# Table of effective electron mass and minimum direct gap for crystals of four elements

We calculate the effective electron mass and minimum direct gap of 11 crystals of four elements. We use LDA and run the calculations in SIESTA. The table below shows the results. The crystal structures come from an earlier relaxation with PBEsol. No calculation gives the mean atomic mass. We take it from the formula.

```
crystal      structure  mean atomic mass (u)  electron mass (mₑ)  minimum direct gap (eV)
Al2GaIn2As5         Cm                 72.79                0.04                      0.5
Al2In3SbP4          Cm                 64.41                0.09                      0.8
NaLiAs2Se4          Cm                 61.96                0.10                      0.6
Sr2YInSe5       Cmc2_1                 85.98                0.19                      1.2
NbVAg2O6         Fm-3m                 45.56                0.25                      0.3
Al4SbAsP2         Pmm2                 45.82                0.27                      0.6
Al2GaInO6           Cm                 33.45                0.30                      2.7
Sc3Al2InN6          Cm                 32.31                0.47                      1.1
ScInSi2O7           C2                 29.81                0.54                      3.5
SrHf2PbO6       P4/mmm                 74.78                0.64                      3.5
Sr2ZrHfO6         Amm2                 54.09                0.65                      3.7
```

At the top of the minimum direct gap scale stands Sr2ZrHfO6, with 3.7 eV. At the bottom stands NbVAg2O6, with 0.3 eV. Crystals with a larger minimum direct gap mostly have a larger effective electron mass as well. An exception is Al2In3SbP4 against NbVAg2O6. Its minimum direct gap is larger (0.8 eV against 0.3 eV), yet its effective electron mass is smaller (0.09 mₑ against 0.25 mₑ). Group the crystals. Those that contain oxygen (5 of them) average 2.7 eV in minimum direct gap. The remaining ones average 0.8 eV.